Point defects in crystals that contain aluminium: defect formation energy and density of states near the Fermi level

We calculate the defect formation energy and density of states near the Fermi level of 11 point defects in crystals that contain aluminium with PBEsol in Quantum ESPRESSO and collect the values in the table below.

| crystal | crystal structure | defect | defect formation energy (eV) | DOS within 0.4 eV of the Fermi level (states/eV per atom) |
|---|---|---|---|---|
| Al2Ga2SbN3 | Pm | Ga vacancy (next to 1 N), cell of 31 atoms | 0.96 | 0.191 |
| Hf4Al2CN | P-3m1 | N vacancy, cell of 31 atoms | 4.89 | 0.438 |
| TaAl | P4/mmm | N interstitial, cell of 33 atoms | -0.49 | 0.476 |
| Al3Ga3PN5 | P3m1 | Al interstitial, cell of 37 atoms | 3.21 | 0.106 |
| YAlRu3Si | P-6m2 | Al-on-Y antisite, cell of 36 atoms | 3.14 | 0.880 |
| ScAl2P3 | P-6m2 | Al vacancy, cell of 23 atoms | 3.24 | 0.488 |
| Al | fcc | O interstitial, cell of 28 atoms | -3.55 | 0.378 |
| Al2Au | I4/mcm | Al-on-Au antisite, cell of 24 atoms | 1.00 | 0.312 |
| AlCu3 | Pmmn | Cu-on-Al antisite, cell of 32 atoms | 1.09 | 0.306 |
| Ti2AlCu | P4/mmm | Cu-on-Al antisite, cell of 32 atoms | 0.78 | 1.047 |
| ScAl2 | cubic Laves | Al-on-Sc antisite, cell of 24 atoms | 2.48 | 0.516 |

The Al interstitial in Al3Ga3PN5 shows the lowest density of states near the Fermi level, 0.106 states/eV per atom, and the Cu-on-Al antisite in Ti2AlCu the highest, 1.047 states/eV per atom. Sorting by the defect formation energy leaves the density of states near the Fermi level without any clear pattern. Compare the Al interstitial in Al3Ga3PN5 and the Al vacancy in ScAl2P3: similar defect formation energies (3.21 eV, 3.24 eV), clearly different densities of states near the Fermi level (0.106 states/eV per atom, 0.488 states/eV per atom). Averaged over the 3 crystals that contain nitrogen, the density of states near the Fermi level is 0.245 states/eV per atom. The remaining crystals average 0.550 states/eV per atom. Each defect is neutral, and its energy counts the exchanged atoms against the pure elements.